Results for crystals that contain zinc: volume per atom, minimum direct gap, effective hole mass and density

Calculated values of volume per atom, minimum direct gap, effective hole mass and density for 13 crystals that contain zinc are given below. All runs used r2SCAN in VASP.

| crystal | structure | volume per atom (Å³) | minimum direct gap (eV) | hole mass (mₑ) | density (g/cm³) |
|---|---|---|---|---|---|
| ZnPbTe2 | P-4m2 | 37.02 | 1.621 | 0.41 | 5.919 |
| Zn2CdHgTe2Se2 | Cmm2 | 28.75 | 0.568 | 0.15 | 6.186 |
| Zn5Te4S | R3m | 26.70 | 0.963 | 0.26 | 5.407 |
| MgZn3Te2S2 | P3m1 | 24.73 | 1.020 | 0.32 | 4.531 |
| Zn4Hg2SeS5 | P3m1 | 22.09 | 0.373 | 0.25 | 5.651 |
| MgZn2SeS2 | P3m1 | 21.60 | 2.273 | 0.41 | 3.821 |
| Zn2CdS3 | I-4m2 | 21.37 | 2.129 | 0.40 | 4.396 |
| Li2ZnSnS4 | I-4 | 21.27 | 2.733 | 0.59 | 3.183 |
| Cu2ZnSnS4 | I-4 | 19.82 | 0.506 | 0.32 | 4.602 |
| Li4ZnP2 | R-3m | 17.99 | 2.151 | 0.65 | 2.045 |
| TiZnGaIr | F-43m | 14.39 | 0.740 | 0.49 | 10.824 |
| MgZn2O3 | P6_3mc | 11.85 | 1.870 | 1.06 | 4.743 |
| Mg4ZnO5 | C2/m | 9.34 | 4.780 | 1.25 | 4.313 |

In most cases, a crystal with a larger effective hole mass showed a smaller volume per atom. ZnPbTe2 and Zn4Hg2SeS5 were one exception. Although ZnPbTe2 had the larger effective hole mass (0.41 mₑ, against 0.25 mₑ for Zn4Hg2SeS5), its volume per atom of 37.02 Å³ was larger than the 22.09 Å³ of Zn4Hg2SeS5.

Mean effective hole mass: 0.76 mₑ for the 4 crystals that contain magnesium, 0.39 mₑ for the others. The effective hole mass ranged from 0.15 mₑ for Zn2CdHgTe2Se2 up to 1.25 mₑ for Mg4ZnO5.